## Results for crystals that contain molybdenum: minimum direct gap, formation energy, volume per atom and density

For 9 crystals that contain molybdenum, the minimum direct gap, formation energy, volume per atom and density were computed at the PBE+D3(BJ) level in the unnamed code and are listed here.

| crystal | minimum direct gap (eV) | formation energy (eV/atom) | volume per atom (Å³) | density (g/cm³) |
|---|---|---|---|---|
| Ta2Mo2O11 (R-3m) | 2.7 | -2.376 | 15.703 | 5.1 |
| MoS2 (P6_3/mmc) | 1.7 | -1.016 | 17.308 | 5.1 |
| WMoS4 (Pm) | 1.6 | -0.991 | 17.308 | 6.5 |
| W3MoSe8 (P-6m2) | 1.3 | -0.590 | 19.820 | 8.9 |
| WMoSe4 (C2/m) | 1.2 | -0.622 | 19.797 | 8.3 |
| WMoTe2Se2 (P3m1) | 1.2 | -0.366 | 21.947 | 8.7 |
| WMo2S6 (Cm) | 1.0 | -1.000 | 17.277 | 6.1 |
| Mo4Se3S5 (P3m1) | 0.8 | -0.881 | 18.169 | 5.9 |
| W3MoSe12 (P4) | 0.4 | -0.047 | 27.733 | 6.0 |

The formation energy ranged from -2.376 eV/atom for Ta2Mo2O11 to -0.047 eV/atom for W3MoSe12. On the whole, the formation energy tended to be higher where the volume per atom was larger. An exception to this was found in MoS2 compared with WMo2S6: 17.308 Å³ against 17.277 Å³ for the volume per atom, which is larger for MoS2, but -1.016 eV/atom against -1.000 eV/atom for the formation energy, which is lower for MoS2. Averaged over the 5 crystals that contain selenium, the formation energy was -0.501 eV/atom. For the remaining crystals the mean was -1.346 eV/atom.